## Calculated volume per atom, minimum optical phonon frequency and maximum zone-centre phonon frequency without LO shift of crystals that contain gallium

Here we list 11 crystals that contain gallium together with their volume per atom, minimum optical phonon frequency and maximum zone-centre phonon frequency without LO shift. The values are results of r2SCAN calculations that we run in the unnamed plane-wave code.

```
crystal,structure,volume per atom (Å³),min. optical phonon at Γ (cm⁻¹),"max. phonon at Γ, no LO shift (cm⁻¹)"
GaAgHg2Te4,I-42m,33.0,22.3,191.97
AlGaIn2Te4,I-42m,31.1,-34.5,315.12
AlGaBiAs,P3m1,27.3,28.6,349.78
Ga5Sb3P2,R3m,25.3,38.1,352.03
GaIn3P4,R3m,24.4,46.9,363.56
Ga5As4P,Imm2,22.2,68.7,359.38
AlGa2InP4,P3m1,21.6,54.6,448.78
Al3Ga2InP6,P3m1,21.3,46.8,467.89
AlGaS5,I-4,21.2,-69.9,480.20
InGaZnO4,R3m,11.6,90.0,648.08
YV2GaO8,I-4,10.8,-83.9,857.11
```

Of all crystals in the table, GaAgHg2Te4 has the largest volume per atom (33.0 Å³) and YV2GaO8 the smallest (10.8 Å³). As a rule, where the volume per atom is larger, the maximum zone-centre phonon frequency without LO shift is lower. The tendency does not hold for GaIn3P4 and Ga5As4P. With 24.4 Å³ against 22.2 Å³, GaIn3P4 has the larger volume per atom, yet its maximum zone-centre phonon frequency without LO shift (363.56 cm⁻¹) is higher than that of Ga5As4P (359.38 cm⁻¹).

We list imaginary phonon frequencies as negative numbers here. Any negative entry shows that the structure is unstable in this form.